This section collects density, shear modulus, formation energy and bulk modulus for 15 crystals of space group Im-3m. The values are results of MACE-MPA-0 calculations carried out with MACE.

| crystal | density (g/cm³) | shear modulus (GPa) | formation energy (eV/atom) | bulk modulus (GPa) |
|---|---|---|---|---|
| Ba3SrHf4O12 | 7.9 | 93 | -3.525 | 161 |
| Cs4CaPb3Br12 | 4.2 | 8 | -1.624 | 20 |
| Cs4GePb3Br12 | 4.4 | 9 | -1.405 | 21 |
| Ti12Al3InN4 | 4.8 | 84 | -1.000 | 143 |
| Ti4Co7Si6 | 6.2 | 115 | -0.733 | 180 |
| TaNb3Rh12 | 11.8 | 141 | -0.544 | 271 |
| Li4MgHg3 | 7.4 | 16 | -0.305 | 28 |
| Ga4Co3Ir | 10.6 | 63 | -0.289 | 188 |
| ZnNi12Ge3 | 9.0 | 77 | -0.246 | 178 |
| Ga4Co | 6.6 | 47 | -0.202 | 88 |
| V7Pt | 8.4 | 61 | -0.198 | 210 |
| Mn3AlCo4 | 7.5 | 106 | -0.197 | 185 |
| TaW7 | 18.7 | 143 | -0.051 | 356 |
| Nb3W5 | 14.8 | 109 | -0.051 | 302 |
| GeAs3 | 6.1 | 44 | 0.111 | 78 |

- At the upper end of the shear modulus column stands TaW7 with 143 GPa. At the lower end stands Cs4CaPb3Br12 with 8 GPa.
- When the crystals are compared pairwise, the one with the higher bulk modulus mostly has the higher shear modulus too.
- Not every pair follows the rule. For V7Pt the bulk modulus is 210 GPa and for Ba3SrHf4O12 it is 161 GPa, yet the shear modulus of V7Pt (61 GPa) is lower than that of Ba3SrHf4O12 (93 GPa).
- The comparison of Ga4Co3Ir with Ti12Al3InN4 also runs against the tendency. Although the bulk modulus of Ga4Co3Ir is higher (188 GPa against 143 GPa), its shear modulus of 63 GPa is lower than the 84 GPa found for Ti12Al3InN4.
- If the table is split into the 3 crystals that contain germanium and the remainder, the mean shear modulus is 43 GPa in the first group and 82 GPa in the second.

It should be kept in mind that these calculations do not establish whether each crystal can actually be made. Some are known only as computed structures.